Calculated effective electron mass, band gap and effective hole mass for crystals that contain calcium

Calculations with TASK in GPAW 26.7.0 supplied the effective electron mass, band gap and effective hole mass for the 8 crystals that contain calcium listed here. The crystal structures used here had previously been relaxed with r2SCAN. The mean atomic mass in the table is not a result of the calculations. It follows directly from the chemical formula.

| crystal | structure | electron mass (mₑ) | mean atomic mass (u) | band gap (eV) | hole mass (mₑ) |
|---|---|---|---|---|---|
| Ca2H3NO6 | P-62m | 2.566 | 16 | 3.88 | 4.3 |
| Ca2SiGeN4 | I-4 | 1.709 | 30 | 5.28 | 1.3 |
| CaMgSi2P4 | I-4 | 0.842 | 31 | 2.19 | 0.6 |
| CaSiP2 | I-42d | 0.625 | 33 | 2.17 | 0.5 |
| Ca2ZnP2 | I4/mmm | 0.470 | 41 | 1.22 | 0.5 |
| CaMgSe2 | C2/m | 0.614 | 56 | 4.26 | 0.5 |
| CaCo2Se4 | spinel | 0.620 | 68 | 1.17 | 1.9 |
| Ca3Te2Se | P-6m2 | 0.521 | 76 | 2.88 | 0.5 |

- A larger effective electron mass usually goes along with a larger effective hole mass, although the pattern is not strict.
- The trend fails for CaMgSi2P4 against CaCo2Se4: CaMgSi2P4 leads in effective electron mass (0.842 mₑ against 0.620 mₑ), but its effective hole mass is smaller (0.6 mₑ against 1.9 mₑ).
- For the 3 members of the table that contain phosphorus, the mean effective hole mass comes to 0.5 mₑ. The other crystals reach a mean of 1.7 mₑ.